## Ionisation energy and band gap of films that contain silicon, a worked exercise

Here 10 films that contain silicon are set out with their ionisation energy and band gap. None of these figures is measured: each was computed with PBEsol in VASP 6.6.1.

```json
[
  {"crystal": "SiO2(010)", "crystal structure": "Pna2_1", "film": "10.6 Å", "ionisation energy (eV)": 8.012, "band gap (eV)": 3.710},
  {"crystal": "Al2Ga2SiO8(001)", "crystal structure": "C2/m", "film": "7.5 Å", "ionisation energy (eV)": 6.633, "band gap (eV)": 1.558},
  {"crystal": "Si6SeO11(10-11)", "crystal structure": "–", "film": "14 Å, Se at the surface", "ionisation energy (eV)": 6.081, "band gap (eV)": 1.359},
  {"crystal": "MgSiN2(010)", "crystal structure": "Pna2_1", "film": "6.5 Å", "ionisation energy (eV)": 5.457, "band gap (eV)": 2.673},
  {"crystal": "Si3Ge(11-20)", "crystal structure": "P3m1", "film": "5.8 Å, H-capped", "ionisation energy (eV)": 5.131, "band gap (eV)": 2.070},
  {"crystal": "Si3Sn(11-20)", "crystal structure": "R3m", "film": "6.1 Å, H-capped", "ionisation energy (eV)": 4.789, "band gap (eV)": 1.368},
  {"crystal": "SiSn(11-20)", "crystal structure": "wurtzite", "film": "8.4 Å, H-capped", "ionisation energy (eV)": 4.753, "band gap (eV)": 1.468},
  {"crystal": "SiGe3(10-11)", "crystal structure": "R-3m", "film": "6.8 Å, H-capped", "ionisation energy (eV)": 4.725, "band gap (eV)": 1.194},
  {"crystal": "SiGe5C2(11-20)", "crystal structure": "P3m1", "film": "9.0 Å", "ionisation energy (eV)": 4.611, "band gap (eV)": 0.174},
  {"crystal": "SiGe5(010)", "crystal structure": "Imm2", "film": "12.0 Å, H-capped", "ionisation energy (eV)": 4.352, "band gap (eV)": 0.691}
]
```

Crystals with a larger band gap tend, on the whole, to have a higher ionisation energy as well. This does not hold for every pair. Although the band gap of MgSiN2(010) (2.673 eV) is larger than that of Al2Ga2SiO8(001) (1.558 eV), the ionisation energy of MgSiN2(010) is lower: 5.457 eV against 6.633 eV.

A further case runs against the trend. For Si3Ge(11-20) the band gap is 2.070 eV and for Si6SeO11(10-11) it is 1.359 eV, so Si3Ge(11-20) has the larger band gap. Even so, the ionisation energy of Si3Ge(11-20), 5.131 eV, is lower than the 6.081 eV of Si6SeO11(10-11). Taking the 3 crystals that contain oxygen on their own, we find a mean ionisation energy of 6.909 eV. For the remainder the mean is 4.831 eV. Looking down the ionisation energy column, the values run from 4.352 eV for SiGe5(010) up to 8.012 eV for SiO2(010).